# Calculated volume per atom and maximum zone-centre phonon frequency without LO shift of crystals that contain molybdenum

The volume per atom and maximum zone-centre phonon frequency without LO shift listed here for 9 crystals that contain molybdenum are calculated values. We obtained them with GFN1-xTB in tblite 0.8.0.

| crystal | volume per atom (Å³) | max. phonon at Γ, no LO shift (cm⁻¹) |
|---|---|---|
| Ti3MoC4 (I4/mmm) | 9.85 | 554.7 |
| W3MoS8 (P-6m2) | 17.14 | 450.0 |
| NbW2MoS8 (P3m1) | 17.00 | 444.5 |
| TaWMo2S8 (P3m1) | 17.34 | 441.0 |
| Ti4MoN3 (P6_3/mmc) | 11.54 | 432.0 |
| NbMoS4 (P2/m) | 17.03 | 370.7 |
| Ti2MoSnS8 (C2/m) | 18.84 | 354.3 |
| NbWMo2Se8 (Pmm2) | 18.92 | 297.1 |
| TaMo3Se8 (P-6m2) | 19.82 | 291.9 |

TaMo3Se8 has the largest volume per atom in the table, at 19.82 Å³. The smallest volume per atom belongs to Ti3MoC4, at 9.85 Å³. As a rule, the maximum zone-centre phonon frequency without LO shift is lower where the volume per atom is larger. This is a tendency, not a strict law.

W3MoS8 and Ti4MoN3 are an example where the tendency fails: the volume per atom of W3MoS8 is larger (17.14 Å³ against 11.54 Å³), and still its maximum zone-centre phonon frequency without LO shift, 450.0 cm⁻¹, is higher than the 432.0 cm⁻¹ found for Ti4MoN3. TaWMo2S8 and NbMoS4 also go against the tendency. The volume per atom of TaWMo2S8 is 17.34 Å³ and that of NbMoS4 is 17.03 Å³, while their maximum zone-centre phonon frequencies without LO shift are 441.0 cm⁻¹ and 370.7 cm⁻¹, so the maximum zone-centre phonon frequency without LO shift of TaWMo2S8 is higher.